We look at the minimum direct gap and lattice parameter a of 6 crystals of space group I-42d. The numbers are calculated, not measured. The method is MS-B86bl, and the program is VASP.

| crystal | minimum direct gap (eV) | a (Å) |
|---|---|---|
| CaSiAs2 | 1.75 | 6.8866 |
| LiAlTe2 | 2.83 | 6.4624 |
| LiAlSe2 | 3.60 | 5.9458 |
| MgGeP2 | 1.82 | 5.7861 |
| LiAlS2 | 4.15 | 5.6364 |
| LiAlO2 | 5.70 | 4.4568 |

Look at the minimum direct gap and the lattice parameter a side by side. Where the minimum direct gap is larger, the lattice parameter a is mostly smaller. LiAlTe2 and MgGeP2 do not fit the tendency. LiAlTe2 has a larger minimum direct gap (2.83 eV, against 1.82 eV for MgGeP2). Its lattice parameter a is larger all the same (6.4624 Å, against 5.7861 Å).